Below are 13 crystals that contain platinum. The density of states near the Fermi level and Fermi velocity shown for them are rev-vdW-DF2 results from CP2K.

```
crystal     structure  DOS within 0.2 eV of the Fermi level (states/eV per atom)  mean Fermi velocity (×10⁵ m/s)
PtRu          WC type                                                      1.424                           3.537
Ta2PtW         P4/mmm                                                      0.809                           3.891
YPt3       Cu3Au type                                                      0.744                           3.936
VPt2             Immm                                                      0.699                           4.592
LiPt2Ge       Heusler                                                      0.587                           5.340
PtGe             R-3m                                                      0.495                           2.928
NbPt2          I4/mmm                                                      0.473                           4.711
PtGe2        fluorite                                                      0.435                           7.436
Ga2Pt    antifluorite                                                      0.434                           9.431
Cu3Pt      Cu3Au type                                                      0.432                           5.990
Li2PtSb         F-43m                                                      0.320                           7.923
NiPtSi2          P4mm                                                      0.268                           5.637
Pt2Si          I4/mmm                                                      0.255                          10.369
```

- Put the Fermi velocity next to the density of states near the Fermi level. Where the Fermi velocity is higher, the density of states near the Fermi level is mostly lower.
- Not every pair follows this. For YPt3, the Fermi velocity is 3.936 ×10⁵ m/s, above the 2.928 ×10⁵ m/s of PtGe. But the density of states near the Fermi level of YPt3 is 0.744 states/eV per atom, which is higher than the 0.495 states/eV per atom of PtGe.
- In the table, PtRu has the highest density of states near the Fermi level. That value is 1.424 states/eV per atom. At the other end sits Pt2Si, with 0.255 states/eV per atom.